Table lists 11 crystals that contain lead with density, formation energy and volume per atom, calculated with PET-OMAD-S in UPET 0.3.1.

| crystal | structure | density (g/cm³) | formation energy (eV/atom) | volume per atom (Å³) |
|---|---|---|---|---|
| VPb3N3 | Cmcm | 9.34 | 0.1585 | 18.2 |
| GeSn2Pb | Pm | 6.48 | 0.1338 | 33.2 |
| SiGe2Pb | F-43m | 6.06 | 0.2323 | 26.1 |
| Tl2SnPbTe4 | C2/m | 8.09 | -0.2606 | 31.9 |
| Cs3RbPb4Br12 | Im-3m | 4.66 | -1.3743 | 40.5 |
| Ta3Nb3Pb2 | R32 | 13.73 | 0.1601 | 18.7 |
| Sn4PbTe5 | I4/mmm | 6.96 | -0.3100 | 31.5 |
| Nb3Pb | Cu3Au type | 10.79 | 0.1512 | 18.7 |
| HfGe2Pb | P-4m2 | 7.39 | 0.4129 | 29.8 |
| ZrHfPb4 | P-1 | 12.30 | -0.0140 | 24.7 |
| CdPb4Se5 | I-4m2 | 6.13 | -0.3263 | 36.2 |

- Of all entries, Ta3Nb3Pb2 has the highest density and Cs3RbPb4Br12 the lowest (13.73 g/cm³ and 4.66 g/cm³).
- Where the volume per atom is larger, the density is mostly lower.
- Counterexample: volume per atom of Tl2SnPbTe4 is larger than that of SiGe2Pb (31.9 Å³, 26.1 Å³), yet the density of Tl2SnPbTe4 is higher (8.09 g/cm³, 6.06 g/cm³).
- Although Tl2SnPbTe4 has more volume per atom than SiGe2Pb, it is denser, because its atoms are heavier on average (155.6 u against 95.1 u).